Surface energy and mean nearest-neighbour distance for films with (010) faces

For 11 films with (010) faces, the surface energy and mean nearest-neighbour distance were calculated with SevenNet-l3i5 in SevenNet. The values are given below.

| crystal | crystal structure | film | surface energy (J/m²) | mean nearest-neighbour distance (Å) |
|---|---|---|---|---|
| TaMo4(010) | Fmmm | 9.1 Å | 2.418 | 2.68 |
| NbNO(010) | P2_1/c | 7.5 Å | 2.070 | 1.96 |
| Fe5Ni(010) | Cmmm | 18.1 Å | 1.833 | 2.46 |
| TiTaAl4(010) | Amm2 | 7.8 Å | 1.679 | 2.75 |
| Hf2TiCN2(010) | Imm2 | 6.8 Å | 1.564 | 2.17 |
| CoGe(010) | C2/m | 9.3 Å | 1.376 | 2.39 |
| Zr3HfNbN5(010) | Imm2 | 4.5 Å | 1.214 | 2.13 |
| PdPtSi2(010) | P2_1/m | 3.6 Å | 1.079 | 2.44 |
| CoAs2(010) | P2_1/c | 8.7 Å | 0.998 | 2.30 |
| Mg2Cd3Te4Se(010) | Cm | 6.9 Å | 0.264 | 2.73 |
| Na2LiN3O6(010) | Imm2 | 15.4 Å | 0.187 | 1.54 |

Of all entries, the mean nearest-neighbour distance is largest for TiTaAl4(010), at 2.75 Å, and smallest for Na2LiN3O6(010), at 1.54 Å. The mean nearest-neighbour distance is of no clear help in judging the surface energy for these crystals. A clear difference in the surface energy (1.679 J/m² against 0.264 J/m²) is found between TiTaAl4(010) and Mg2Cd3Te4Se(010), despite almost equal mean nearest-neighbour distances (2.75 Å against 2.73 Å).